Each row is one of 9 crystals with the cubic perovskite structure, with its band gap and lattice parameter a as calculated with vdW-DF in SIESTA 5.4.2.

| crystal | band gap (eV) | a (Å) |
|---|---|---|
| VAlO3 | 0.0 | 3.662 |
| ScAlO3 | 1.4 | 3.678 |
| LaAlO3 | 3.6 | 3.851 |
| SrTiO3 | 1.8 | 3.977 |
| TaZnO3 | 0.0 | 4.013 |
| TaCdO3 | 0.0 | 4.050 |
| TaHgO3 | 0.0 | 4.060 |
| CaSnO3 | 0.6 | 4.130 |
| CaHfO3 | 3.7 | 4.137 |

Sorting these crystals by band gap tells us nothing clear about their lattice parameter a. The 3 crystals that contain tantalum have a mean band gap of 0.0 eV, and the rest a mean of 1.9 eV.